**Calculated minimum direct gap and ionisation energy, films that contain phosphorus**

For 6 films that contain phosphorus I ran r2SCAN+D3(BJ) calculations in GPAW 26.7.0. The table gives the resulting minimum direct gap and ionisation energy. I relaxed all crystal structures with r2SCAN before these calculations.

| crystal | crystal structure | film | minimum direct gap (eV) | ionisation energy (eV) |
|---|---|---|---|---|
| AlGaInP3(010) | Cm | 3.9 Å | 2.47 | 5.9 |
| AlP(10-10) | wurtzite | 16.7 Å | 2.31 | 5.9 |
| BP(110) | zinc blende | 20.8 Å | 1.68 | 5.7 |
| AlGa2As2P(010) | Imm2 | 7.9 Å | 1.80 | 5.5 |
| Al3As2P(11-20) | P3m1 | 6.0 Å | 0.76 | 5.6 |
| AlGaPN(11-20) | P3m1 | 8.7 Å | 1.10 | 5.2 |

A larger minimum direct gap tends to go with a higher ionisation energy, though not in every case. One exception: AlGa2As2P(010) has a larger minimum direct gap than BP(110), 1.80 eV against 1.68 eV, but its ionisation energy is lower, 5.5 eV against 5.7 eV.